Calculated ionisation energy and band gap for films that contain oxygen

For 12 films that contain oxygen, the ionisation energy and band gap were calculated with TPSS using VASP, and the results are collected in the table below. Prior to these calculations, all structures had been relaxed using r2SCAN.

| crystal | crystal structure | film | ionisation energy (eV) | band gap (eV) |
|---|---|---|---|---|
| GeO2(0001) | P3_221 | 7.6 Å | 8.238 | 3.1 |
| Cs2O(11-20) | R-3m | 10.3 Å | 2.101 | 1.0 |
| Hf2N2O(101) | I4/mmm | 11.2 Å | 4.929 | 2.4 |
| ThSO(100) | P4/nmm | 5.9 Å | 5.311 | 2.6 |
| SiGeO4(100) | Cmmm | 15.3 Å | 8.011 | 3.1 |
| CuBiSeO(100) | P4/nmm | 3.9 Å | 3.768 | 0.5 |
| Li5AlO4(010) | Pmmn | 6.4 Å | 4.727 | 3.3 |
| HfSnO4(100) | P2_1/m | 11.3 Å | 6.891 | 2.3 |
| NaSbO2(001) | C2/c | 10.9 Å | 4.725 | 1.8 |
| SiO2(001) | P4_12_12 | 7.1 Å | 8.077 | 4.0 |
| CsRbO2(100) | Imm2 | 10.5 Å | 1.929 | 1.0 |
| ZnO(110) | zinc blende | 11.3 Å | 5.830 | 1.1 |

At 8.238 eV, the ionisation energy of GeO2(0001) exceeds that of every other entry, and at 1.929 eV, the ionisation energy of CsRbO2(100) is below all the rest. Taken as a whole, the table suggests that a larger band gap usually accompanies a higher ionisation energy. One departure from the trend involves HfSnO4(100) and Li5AlO4(010). The ionisation energy is 6.891 eV for HfSnO4(100) and 4.727 eV for Li5AlO4(010), whereas the band gap is 2.3 eV and 3.3 eV respectively, so the band gap of HfSnO4(100) is smaller despite its higher ionisation energy. ZnO(110) and Hf2N2O(101) also run against the tendency, in that the higher ionisation energy belongs to ZnO(110) (5.830 eV, against 4.929 eV for Hf2N2O(101)), while the band gap of ZnO(110), 1.1 eV, is smaller than the 2.4 eV found for Hf2N2O(101). Li5AlO4(010) and NaSbO2(001) are practically level in ionisation energy, with 4.727 eV and 4.725 eV, yet their band gap differs clearly, being 3.3 eV for the former and 1.8 eV for the latter.